Crystals that contain sulfur: calculated density and band gap

Using VASP at the PBE level, the density and band gap were computed for 10 crystals that contain sulfur, and the table below reports them.

| crystal | density (g/cm³) | band gap (eV) |
|---|---|---|
| Mg4SO3 (Pm-3m) | 3.078 | 3.601 |
| Li4SO (P4/mmm) | 1.790 | 2.779 |
| MgZnS2 (P-4m2) | 2.954 | 2.548 |
| Sr2SO (R-3m) | 4.144 | 2.455 |
| Rb4MoSe2S2 (Cmm2) | 3.340 | 0.329 |
| PdSbS (P2_13) | 7.024 | 0.000 |
| GeBi2Te2S2 (I-4m2) | 6.694 | 0.000 |
| NiCuS2 (P-6m2) | 4.715 | 0.000 |
| Hg2SeS (Cm) | 7.356 | 0.000 |
| HgGeTeS (P4/mmm) | 7.149 | 0.000 |

The highest density in this set belongs to Hg2SeS (7.356 g/cm³), and the lowest density belongs to Li4SO (1.790 g/cm³). In general, a larger band gap goes along with a lower density in these crystals, with some exceptions. The comparison between Mg4SO3 and Li4SO departs from this pattern, since Mg4SO3 has the larger band gap, 3.601 eV against 2.779 eV, while its density is higher, 3.078 g/cm³ against 1.790 g/cm³. For the 3 entries that contain oxygen, the density averages 3.004 g/cm³, compared with 5.605 g/cm³ for all other entries.